### Calculated Poisson's ratio and elastic constant C33 of crystals of space group R-3m

The table below gives the Poisson's ratio and elastic constant C33 of 15 crystals of space group R-3m, all calculated with SevenNet-0 in SevenNet.

```
crystal      Poisson's ratio  C33 (GPa)
Cs4TiGeCl12           0.3692         13
NaSbSe2               0.3033         52
Pb2TeSe               0.2869         60
BaReF6                0.3934         81
BaPbF6                0.3737         86
Al4Co                 0.3967         95
K2Al2SO3              0.3287         99
MgPbSe2               0.3075        114
Ti3Pb2S2              0.3204        148
Al4AsP3               0.2829        180
CrMoN2                0.3745        225
Ta3Mo2                0.4287        294
MgGeO2                0.3611        321
Hf6TiC7               0.2539        400
AlInCu2O4             0.3760        451
```

The values give no sign of a systematic link between the Poisson's ratio and the elastic constant C33. Averaged over the 3 crystals that contain selenium, the Poisson's ratio is 0.2992. The remaining crystals average 0.3549.